Computed values for point defects in crystals that contain lithium: outward shift of the neighbours and defect formation energy

The table below lists the calculated outward shift of the neighbours and defect formation energy of 13 point defects in crystals that contain lithium, obtained with SevenNet-l3i5+D3(BJ) in SevenNet.

```
crystal     crystal structure                                                               defect  mean outward shift of neighbours (Å)  defect formation energy (eV)
LiScS2                   P3m1                    Sc-on-Li antisite (4-fold site), cell of 36 atoms                                  0.05                         0.043
Li2O             antifluorite                                          O vacancy, cell of 47 atoms                                  0.12                         1.725
CaLi2SiO4               I-42m                                  Ca-on-Li antisite, cell of 32 atoms                                  0.24                         2.171
KLiAgI3                  Pmm2                                         Li vacancy, cell of 23 atoms                                 −0.07                         2.240
NaLiY2Se4                C2/m                                         Li vacancy, cell of 31 atoms                                  0.04                         2.379
LiMg6GaO8              P4/mmm                    Ga-on-Mg antisite (site 3 of 3), cell of 32 atoms                                 −0.05                         3.794
LiPF6                     R-3  F vacancy, +3% biaxial strain in the (0001) plane, cell of 31 atoms                                  0.09                         4.074
LiAlO2                   R-3m                                         Li vacancy, cell of 63 atoms                                  0.04                         4.520
Cs2LiGaF6               P-3m1                                         Cs vacancy, cell of 29 atoms                                  0.04                         5.152
LiIO3                    P6_3                                          I vacancy, cell of 29 atoms                                  0.48                         6.231
Li8TiO6                P6_3cm                  O vacancy (next to 6 Li and 1 Ti), cell of 29 atoms                                  0.16                         6.981
Li3TaO4                Pmn2_1                                         Ta vacancy, cell of 31 atoms                                 −0.52                        14.217
NaLiTaNbO6                 R3                                         Nb vacancy, cell of 39 atoms                                  0.15                        16.532
```

For these crystals, the outward shift of the neighbours and the defect formation energy appear to vary independently of each other. The largest outward shift of the neighbours in the table belongs to the I vacancy in LiIO3 (0.48 Å), and the smallest to the Ta vacancy in Li3TaO4 (−0.52 Å). Each defect is treated as neutral, and its energy is for atoms exchanged with the pure elements.